**Computed mean nearest-neighbour distance, density and minimum direct gap across crystals that contain antimony**

Calculations with PBE+D3(BJ) in CP2K give the mean nearest-neighbour distance, density and minimum direct gap of 11 crystals that contain antimony, collected in the table below. Unlike the other columns, the mean atomic mass needs no calculation, since the formula alone fixes it.

```
crystal            mean nearest-neighbour distance (Å)  density (g/cm³)  minimum direct gap (eV)  mean atomic mass (u)
AlGa2Sb3 (P6_3mc)                                 2.66            5.034                    0.197                  88.6
Bi3SbTe6 (Pm)                                     3.08            7.413                    0.204                 151.4
Ga2SbP (P-4m2)                                    2.47            4.947                    0.297                  73.0
Ga4SbAs2P (I-42m)                                 2.43            5.085                    0.424                  72.7
AlB2SbP2 (P3m1)                                   2.12            3.881                    0.642                  38.7
Al2GaSb3 (I-4m2)                                  2.66            4.640                    0.772                  81.5
Rb3Sb (Fm-3m)                                     3.81            3.700                    0.786                  94.5
AlSb (wurtzite)                                   2.66            4.235                    1.032                  74.4
Al2GaSbAs2 (Imm2)                                 2.49            4.419                    1.082                  65.9
Cs3Sb (Fm-3m)                                     3.98            4.439                    1.212                 130.1
K2BiSbF12 (Cmmm)                                  2.08            3.688                    2.809                  39.8
```

- Where the density is higher, the minimum direct gap is mostly smaller.
- Not every pair fits. With a density of 4.439 g/cm³, Cs3Sb is ahead of AlB2SbP2 at 3.881 g/cm³, but its minimum direct gap of 1.212 eV is larger than the 0.642 eV of AlB2SbP2.
- A further case is Al2GaSbAs2 set beside Rb3Sb. Here the higher density belongs to Al2GaSbAs2, 4.419 g/cm³ against 3.700 g/cm³, yet Al2GaSbAs2 comes out with a minimum direct gap of 1.082 eV, which is larger than the 0.786 eV of Rb3Sb.
- K2BiSbF12 tops the list for minimum direct gap with 2.809 eV, while AlGa2Sb3 comes last with 0.197 eV.